## Calculated effective hole mass and minimum direct gap of crystals of four elements

Listed below are 14 crystals of four elements with their effective hole mass and minimum direct gap, all calculated with PBEsol+U using SIESTA. The structures were not relaxed with the method used here but with PBE.

```
crystal,hole mass (mₑ),minimum direct gap (eV)
Cu2H2SO (Pm),0.556,0.438
KSn2BiO6 (C2/m),1.402,1.921
Ti2CdGeO6 (R3),2.800,2.087
TiTaAlO6 (P4_2nm),1.772,2.187
TiCd2GeO6 (R3),1.278,2.210
Ti2SnPb3O9 (P4mm),0.703,2.217
ZrTi5N4O6 (Cm),0.958,2.224
ZrHfTiO6 (P3m1),0.701,2.412
TiSnPb2O6 (R3m),0.885,2.429
Li2WSnO6 (R3),3.175,2.747
KZr2BiO6 (C2/m),0.694,3.064
Li2ZrWO6 (R3),2.207,3.089
TiBe2GeO6 (R3),2.507,3.395
Mg2TiGeO6 (R3),1.652,3.434
```

The effective hole mass ranges from 0.556 mₑ for Cu2H2SO to 3.175 mₑ for Li2WSnO6. The table shows no clear relation between the minimum direct gap and the effective hole mass. Crystals that contain germanium, 4 in number, have a mean effective hole mass of 2.059 mₑ, while the rest average 1.305 mₑ.